# Computed minimum direct gaps of crystals that contain tungsten

The table below lists the minimum direct gaps of 9 crystals that contain tungsten, calculated with optB86b-vdW in VASP. Structural relaxation was carried out separately, with PBE+D3(BJ), prior to these calculations. The mean atomic mass requires no calculation beyond the formula itself.

```
crystal   structure  mean atomic mass (u)  minimum direct gap (eV)
ZnWO4          C2/c                    52                     3.57
W3MoS8        P-6m2                    75                     1.51
WS2        P6_3/mmc                    83                     1.83
WMoSe2S2         Pm                    84                     1.19
W2SeS3       P2_1/m                    90                     1.34
WSeS           C2/m                    98                     1.39
WSeS          P-6m2                    98                     1.53
WMoSe4        P-3m1                    99                     1.32
W4Se5S3        P3m1                   102                     1.08
```

Crystals with a higher mean atomic mass tend to have a smaller minimum direct gap, although the trend is not strict. Compare WSeS (C2/m) with WMoSe2S2. The mean atomic mass is 98 u for WSeS (C2/m) and 84 u for WMoSe2S2, so it is higher for WSeS (C2/m), yet the minimum direct gap of WSeS (C2/m), 1.39 eV, is larger than the 1.19 eV of WMoSe2S2. Of the crystals listed, 6 contain selenium. Their mean minimum direct gap is 1.31 eV, while the others have a mean of 2.30 eV. At the upper end of the minimum direct gap values is ZnWO4 with 3.57 eV. At the lower end is W4Se5S3 with 1.08 eV.